**Films with (100) faces and their density of states near the Fermi level and work function**

The calculations cover 11 films with (100) faces. They were run with PBEsol in GPAW. The table collects the resulting density of states near the Fermi level and work function. The geometries come from an earlier relaxation with PBE.

| crystal | crystal structure | film | DOS within 0.2 eV of the Fermi level (states/eV per atom) | work function (eV) |
|---|---|---|---|---|
| HfW(100) | Cmmm | 11.7 Å | 1.23 | 3.80 |
| TiTaSiGe(100) | Pmmn | 5.4 Å | 0.83 | 4.25 |
| TiTa2NbSi4(100) | – | 7 Å, Nb at the surface | 0.75 | 4.18 |
| TiGa3(100) | I4/mmm | 9.5 Å | 0.72 | 4.46 |
| WP(100) | Pnma | 5.8 Å | 0.57 | 5.11 |
| PdBi2(100) | I4/mmm | 6.7 Å | 0.55 | 4.27 |
| ScAuGe(100) | P4/nmm | 11.9 Å | 0.53 | 3.75 |
| VO2(100) | P4_2/mnm | 9.2 Å | 0.42 | 5.88 |
| ZnAl4Cu(100) | I422 | 9.3 Å | 0.40 | 4.21 |
| In2Au(100) | P4/nmm | 3.5 Å | 0.40 | 3.98 |
| Pd2SiGe(100) | Pmn2_1 | 6.9 Å | 0.35 | 4.64 |

The work function is largest for VO2(100) (5.88 eV). It is smallest for ScAuGe(100) (3.75 eV). Compare the work function with the density of states near the Fermi level. No clear pattern connects the two in this table. For HfW(100) and ScAuGe(100), the work function nearly matches, at 3.80 eV and 3.75 eV. The density of states near the Fermi level clearly does not, at 1.23 states/eV per atom and 0.53 states/eV per atom.